This table collects the distance to the site's neighbours, change in volume per atom and density of states near the Fermi level of 9 point defects in crystals that contain nitrogen. Each value was calculated in VASP with PBE.

```
crystal     crystal structure                                             defect  mean distance to neighbours (Å)  change in volume (%)  DOS within 0.4 eV of the Fermi level (states/eV per atom)
ZrHf2Ti3N6               P2/m                                            16.7% S                           2.4955                 8.487                                                      0.467
HfTiN2                   Cmmm                         Pb-doped, cell of 24 atoms                           2.4302                 5.995                                                      0.384
ZrTi4N5                  Immm                                           12.5% Bi                           2.3717                 7.239                                                      0.438
TiN                 rock salt                          S-doped, cell of 32 atoms                           2.3399                 3.834                                                      0.434
Ga2PN                    P3m1  11.1% S, −4.5% biaxial strain in the (0001) plane                           2.3392                 0.036                                                      0.097
ZrHf3N4                P4/mmm                         Mo-doped, cell of 32 atoms                           2.2832                -1.000                                                      0.324
TaNb2N3                  Amm2                                              20% W                           2.2084                -0.478                                                      0.090
AlGa5P2N4                P3m1                                              25% O                           2.0809                 3.410                                                      0.126
CaN2                   I4/mmm                                              25% C                           1.2250                 4.865                                                      0.369
```

The distance to the site's neighbours and the density of states near the Fermi level tend to rise together: where the distance to the site's neighbours is larger, the density of states near the Fermi level is mostly higher too. The comparison of Ga2PN with 11.1% S with CaN2 with 25% C departs from the trend: the distance to the site's neighbours is 2.3392 Å for Ga2PN with 11.1% S and 1.2250 Å for CaN2 with 25% C, but the density of states near the Fermi level is 0.097 states/eV per atom and 0.369 states/eV per atom, so Ga2PN with 11.1% S has the lower value.